**A comparison of mean nearest-neighbour distance, formation energy and density across crystals that contain platinum**

Calculations with PBEsol, performed in GPAW 26.7.0, provide the mean nearest-neighbour distance, formation energy and density of the 9 crystals that contain platinum gathered in the following table.

| crystal | structure | mean nearest-neighbour distance (Å) | formation energy (eV/atom) | density (g/cm³) |
|---|---|---|---|---|
| CsPtGe3 | I4mm | 2.7485 | -0.208 | 8.16 |
| Zn3Pt10Sn3 | Amm2 | 2.6781 | -0.431 | 16.60 |
| NiPdPtRu | Pmmm | 2.6634 | 0.138 | 14.28 |
| ZnPt | NiAs type | 2.5498 | -0.219 | 13.14 |
| PtAs2 | C2/m | 2.5257 | -0.153 | 10.52 |
| Al4CuPt | R-3m | 2.5002 | -0.515 | 6.15 |
| PdPtSiGe | Pm | 2.4608 | -0.589 | 10.84 |
| NiPtGe2 | P2_1/m | 2.3902 | -0.453 | 11.27 |
| CoNiPt2Si4 | Pm | 2.3190 | -0.679 | 9.68 |

A higher formation energy generally goes along with a larger mean nearest-neighbour distance in this set. An example of an exception is provided by PtAs2 and Zn3Pt10Sn3. The formation energy is higher for PtAs2 (-0.153 eV/atom) than for Zn3Pt10Sn3 (-0.431 eV/atom), but the mean nearest-neighbour distance is smaller for PtAs2, at 2.5257 Å against 2.6781 Å. At one end of the range stands CsPtGe3, with a mean nearest-neighbour distance of 2.7485 Å, and at the other CoNiPt2Si4, with 2.3190 Å.